Calculated values of degree of spin polarisation near the Fermi level and net spin moment per atom for crystals of space group C2/m

The table collects the calculated degree of spin polarisation near the Fermi level and net spin moment per atom of 11 crystals of space group C2/m, obtained with SCAN as implemented in VASP. The crystal structures had previously been relaxed with PBEsol. The column of mean atomic masses is given by the formula of each crystal rather than by the calculations.

```
crystal     mean atomic mass (u)  degree of spin polarisation (%)  net moment per atom (μB)
KBaFe4As4                   69.9                             2.45                      0.81
Mn2ZnNi4Ge                  60.3                             2.85                      1.11
SrZrFe4Ge4                  69.3                            13.70                      0.90
TiMnSi2Pb2                  95.6                            20.19                      0.61
SrHfFe4Ge4                  78.0                            21.61                      0.88
NbMnSi2Pb2                 103.1                            22.49                      0.58
HfMnSi2Pb2                 117.3                            24.22                      0.63
TaMnSi2Pb2                 117.7                            25.13                      0.59
SrScFe4Ge4                  64.6                            31.32                      0.88
FeCo4                       58.3                            57.28                      1.94
Co2NiPt                     92.9                            62.44                      1.20
```

Values of the degree of spin polarisation near the Fermi level range from 2.45 % for KBaFe4As4 to 62.44 % for Co2NiPt. Within this set, the net spin moment per atom cannot be inferred from the degree of spin polarisation near the Fermi level, as no clear trend connects the two.